A look at formation energy, mean nearest-neighbour distance and density in crystals of three elements

None of the numbers below were measured. The formation energy, mean nearest-neighbour distance and density of these 14 crystals of three elements were calculated with rVV10 in the unnamed code. One property here is not a result of the calculations at all: the mean atomic mass follows from the formula alone.

```
crystal            formation energy (eV/atom)  mean nearest-neighbour distance (Å)  mean atomic mass (u)  density (g/cm³)
TiV3O8 (P2/m)                           -2.71                               1.9279                    27            4.438
ZrSnS4 (P-3m1)                          -1.10                               2.6049                    56            4.011
Cd5Ge3O8 (Cm)                           -1.03                               2.0151                    57            5.443
ZnCuO2 (P2_1/m)                         -1.02                               1.9514                    40            5.778
NbMo3S8 (Imm2)                          -1.01                               2.4451                    53            4.679
Sr2Bi2Te5 (P-3m1)                       -0.61                               3.2161                   137            5.947
NbPt3S8 (P-3m1)                         -0.54                               2.4468                    78            6.469
TaPtSe4 (P2/m)                          -0.43                               2.6007                   115            8.154
ZnSiSe3 (R-3)                           -0.31                               2.4382                    66            4.885
PtMoSe4 (P2/m)                          -0.23                               2.5759                   101            7.541
Sb4Te3S3 (C2/m)                         -0.19                               2.8184                    97            5.272
W2Te3Se (Cm)                            -0.08                               2.6728                   138            9.046
ScB3P4 (Amm2)                            0.20                               1.9748                    25            2.381
InB3P4 (Amm2)                            0.42                               1.9739                    34            2.857
```

Sr2Bi2Te5 has the largest mean nearest-neighbour distance in the table, at 3.2161 Å, and TiV3O8 the smallest, at 1.9279 Å. There is a clear tendency here for a larger mean nearest-neighbour distance to come with a higher mean atomic mass. The trend does not hold for ZrSnS4 and NbPt3S8. With 2.6049 Å against 2.4468 Å, ZrSnS4 is the one whose mean nearest-neighbour distance is larger, but its mean atomic mass is lower (56 u against 78 u). Take ZrSnS4 and TaPtSe4. Their mean nearest-neighbour distances are almost equal, at 2.6049 Å and 2.6007 Å, while their mean atomic masses, at 56 u and 115 u, are clearly different.